Films that contain manganese: work function, maximum atomic spin moment and density of states near the Fermi level

Each of the 11 films that contain manganese in the table was calculated with PBEsol in SIESTA, and the table gives the resulting work function, maximum atomic spin moment and density of states near the Fermi level. The geometries of the crystals come from an earlier relaxation with PBE.

| crystal | crystal structure | film | work function (eV) | max. spin moment of an atom (μB) | DOS within 0.2 eV of the Fermi level (states/eV per atom) |
|---|---|---|---|---|---|
| MnFe6(100) | C2/m | 8.9 Å | 3.917 | 2.93 | 1.10 |
| LaMn2Ge2(101) | I4/mmm | 11.4 Å | 4.357 | 3.21 | 0.81 |
| MnGe(001) | P2_13 | 4.8 Å | 4.592 | 2.89 | 0.70 |
| NbMnAs2(10-10) | P-3m1 | 12.4 Å | 4.750 | 3.61 | 0.70 |
| Mn4Al6Co5Ni5(110) | – | 10 Å, Mn at the surface | 4.478 | 3.63 | 0.67 |
| MnInNi2(110) | Heusler | 8.6 Å | 4.336 | 4.06 | 0.66 |
| MnSi(001) | P2_13 | 9.0 Å | 4.178 | 2.84 | 0.57 |
| Mn2TeS(11-20) | R3m | 6.3 Å | 4.965 | 4.67 | 0.48 |
| TiMnSbAs(11-20) | P3m1 | 3.7 Å | 5.038 | 3.76 | 0.47 |
| Mn3Cu2O5(001) | – | 11 Å, Cu at the surface | 4.616 | 4.25 | 0.40 |
| MnNiSb(110) | half-Heusler | 10.4 Å | 4.323 | 4.10 | 0.37 |

As a rule, though not without exceptions, the density of states near the Fermi level is lower for crystals whose maximum atomic spin moment is larger. The tendency does not hold for NbMnAs2(10-10) and MnSi(001). Although the maximum atomic spin moment of NbMnAs2(10-10) is larger (3.61 μB compared with 2.84 μB), its density of states near the Fermi level of 0.70 states/eV per atom is higher than the 0.57 states/eV per atom of MnSi(001). Although the maximum atomic spin moment of MnFe6(100) (2.93 μB) is close to that of MnGe(001) (2.89 μB), the two differ noticeably in density of states near the Fermi level, with 1.10 states/eV per atom against 0.70 states/eV per atom.